Volume per atom, formation energy and density of states near the Fermi level in a set of crystals that contain niobium

Using CP2K at the PBE level, I obtained the volume per atom, formation energy and density of states near the Fermi level for 7 crystals that contain niobium, as tabulated below. The column of mean atomic masses reflects only the composition given by each formula, not the calculations.

```
crystal           volume per atom (Å³)  formation energy (eV/atom)  mean atomic mass (u)  DOS within 0.2 eV of the Fermi level (states/eV per atom)
ZrNb3 (P2/m)                      19.2                       0.060                 92.49                                                       1.55
Nb3Mo4 (C2/m)                     16.8                      -0.114                 94.65                                                       0.54
Zr2TiNbSi4 (Pm)                   16.5                      -0.812                 54.45                                                       0.44
Nb2CoCu (Pm)                      14.6                       0.027                 77.07                                                       1.02
Ta5NbN3 (Cm)                      13.4                      -1.010                115.52                                                       0.37
SrTaNb2O6 (Amm2)                  13.1                      -2.275                 55.04                                                       0.34
Ta2Nb2CN3 (C2/m)                  10.8                      -1.077                 75.22                                                       0.31
```

I find the largest volume per atom for ZrNb3 and the smallest for Ta2Nb2CN3, at 19.2 Å³ and 10.8 Å³ respectively. In general, the volume per atom is larger where the density of states near the Fermi level is higher, although the trend is not strict. An exception: Nb2CoCu has a higher density of states near the Fermi level than Nb3Mo4 (1.02 states/eV per atom against 0.54 states/eV per atom), yet its volume per atom of 14.6 Å³ is smaller than the 16.8 Å³ of Nb3Mo4. I find a mean volume per atom of 12.4 Å³ for the 3 crystals that contain tantalum, and of 16.8 Å³ for all others.